For 11 point defects in crystals that contain germanium we give the outward shift of the neighbours and maximum shift of a host atom. All values were computed with rVV10 using the unnamed code.

```
crystal      crystal structure                                                                       defect  mean outward shift of neighbours (Å)  max. shift of a host atom (Å)
Cr2SiGeTe6                  R3                                   Cr vacancy (site 1 of 2), cell of 29 atoms                                 0.098                          0.156
GeS2                      Ibam  S-on-Ge antisite, −2.4% biaxial strain in the (001) plane, cell of 36 atoms                                 0.069                          0.134
Ge3Bi2Te6                  R3m                                   Te vacancy (site 2 of 6), cell of 32 atoms                                 0.279                          0.282
Sc2Ge2Te5                P-3m1                         Te vacancy (next to 3 Ge and 3 Sc), cell of 35 atoms                                -0.191                          0.607
GeBi2Te4                   R3m                            Ge-on-Bi antisite (site 2 of 2), cell of 28 atoms                                -0.087                          0.240
MgGeSn2O4                   Pm                            Ge-on-Sn antisite (site 2 of 2), cell of 32 atoms                                -0.046                          0.132
Ge4Te2SeS                   Pm                         Ge vacancy (next to 1 Se and 2 Te), cell of 31 atoms                                 0.490                          1.197
Ge2Sb2Te5                P-3m1                         Te vacancy (next to 3 Ge and 3 Sb), cell of 35 atoms                                -0.044                          0.254
Ge4Se3S                     Pm                                           Ge-on-S antisite, cell of 32 atoms                                 0.163                          0.269
InGe2SbTe5                P3m1                                                 In vacancy, cell of 35 atoms                                -0.076                          0.492
Ge4Sn4TeSe7                 Pm                                   Se vacancy (site 7 of 7), cell of 31 atoms                                -0.123                          0.795
```

The extremes of outward shift of the neighbours are the Ge vacancy in Ge4Te2SeS with 0.490 Å and the Te vacancy in Sc2Ge2Te5 with -0.191 Å. No consistent trend connects the maximum shift of a host atom with the outward shift of the neighbours in the table. Crystals that contain sulfur (3 of them) have an average outward shift of the neighbours of 0.241 Å, and the others one of -0.024 Å.